## Substitution energy, distance to the site's neighbours and change in volume per atom of bismuth-doped crystals that contain tellurium

Each of the 9 bismuth-doped crystals that contain tellurium in this table has its substitution energy, distance to the site's neighbours and change in volume per atom given, calculated with r2SCAN in the unnamed plane-wave code.

\begin{tabular}{lrrrrr}
\hline
crystal & crystal structure & defect & substitution energy (eV) & mean distance to neighbours (Å) & change in volume (\%) \\
\hline
Ag4TeSe5 & I4/m & Bi-doped, cell of 30 atoms & 0.4 & 2.96 & 2.71 \\
Cu2HgSnTe4 & I-42m & Bi-doped, cell of 32 atoms & 1.1 & 3.04 & 2.30 \\
Ga2TeSe2 & I4\_1md & Bi-doped, cell of 30 atoms & 1.2 & 2.72 & 0.13 \\
Ga2TeS2 & I4\_1md & Bi-doped, cell of 40 atoms & 1.2 & 2.71 & 0.13 \\
In4CuAg3Te8 & P-4 & Bi-doped, cell of 32 atoms & 1.4 & 2.81 & 0.28 \\
TaCu3Te4 & P-43m & Bi-doped, cell of 32 atoms & 1.9 & 2.70 & 0.10 \\
MnCd3Te4 & Pmm2 & Bi-doped, cell of 32 atoms & 2.0 & 2.84 & 0.26 \\
Mo3Te4 & R-3 & Bi-doped, cell of 28 atoms & 2.7 & 3.14 & 3.89 \\
Re3MoTe4S4 & R3m & Bi-doped, cell of 48 atoms & 3.4 & 2.78 & 4.00 \\
\hline
\end{tabular}

The distance to the site's neighbours ranges from 2.70 Å for Bi-doped TaCu3Te4 up to 3.14 Å for Bi-doped Mo3Te4. Crystals with a larger change in volume per atom mostly have a larger distance to the site's neighbours too. Bi-doped Re3MoTe4S4 and Bi-doped Cu2HgSnTe4 go against this. Bi-doped Re3MoTe4S4 has the larger change in volume per atom, 4.00 % to 2.30 %, while its distance to the site's neighbours of 2.78 Å is smaller than the 3.04 Å of Bi-doped Cu2HgSnTe4. All defects here are neutral. Their energies assume atoms are exchanged with the pure elements.